The table lists the density of states near the Fermi level, lattice parameter a and bulk modulus of 9 crystals of the Cu3Au type, as calculated with rev-vdW-DF2 in VASP 6.6.1.

| crystal | DOS within 0.2 eV of the Fermi level (states/eV per atom) | a (Å) | bulk modulus (GPa) |
|---|---|---|---|
| NiPd3 | 1.81 | 3.82 | 185.9 |
| NiPt3 | 1.64 | 3.86 | 249.2 |
| PtRu3 | 1.03 | 3.82 | 316.4 |
| TiZn3 | 0.81 | 3.90 | 104.1 |
| MnPt3 | 0.80 | 3.90 | 232.9 |
| Cu3Pt | 0.42 | 3.71 | 177.8 |
| YGa3 | 0.40 | 4.25 | 69.6 |
| LuGa3 | 0.38 | 4.18 | 71.1 |
| Zn3Mo | 0.25 | 3.84 | 143.2 |

The bulk modulus ranges from 69.6 GPa for YGa3 to 316.4 GPa for PtRu3. A general tendency is observed for the bulk modulus and the density of states near the Fermi level to rise together. The tendency is not followed by PtRu3 and NiPd3. Although the bulk modulus of PtRu3 is higher (316.4 GPa against 185.9 GPa), its density of states near the Fermi level is lower than that of NiPd3 (1.03 states/eV per atom against 1.81 states/eV per atom). For the 4 crystals that contain platinum, the mean bulk modulus amounts to 244.1 GPa. For all others it is 114.8 GPa.